Sheets that contain tin and their calculated ionisation energy, electron affinity and band gap

For 7 sheets that contain tin, the table reports ionisation energy, electron affinity and band gap as obtained from calculations with PBEsol+D3. These calculations were carried out in GPAW. The crystal structures were relaxed beforehand with PBE+D3(BJ).

| crystal | form | ionisation energy (eV) | electron affinity (eV) | band gap (eV) |
|---|---|---|---|---|
| SnO | 2 layers | 4.439 | 3.5 | 0.95 |
| BaSnF4 | 2 layers | 5.608 | 2.3 | 3.35 |
| GeSn2Se6 | 2 layers | 5.661 | 5.3 | 0.33 |
| SnPbI4 | 3 layers | 5.896 | 3.9 | 1.95 |
| SnSeS | 3 layers | 5.980 | 5.2 | 0.75 |
| Mg2SnBr6 | single layer | 6.338 | 3.5 | 2.83 |
| SnS2 | 3 layers | 6.549 | 5.2 | 1.38 |

Across the table, the electron affinity is largest for GeSn2Se6 and smallest for BaSnF4. The two values are 5.3 eV and 2.3 eV. Crystals with a larger electron affinity tend to have a smaller band gap. The trend does not hold for SnPbI4 relative to SnO. The electron affinity is larger for SnPbI4 (3.9 eV) than for SnO (3.5 eV). The band gap of SnPbI4 (1.95 eV) is nonetheless larger than that of SnO (0.95 eV).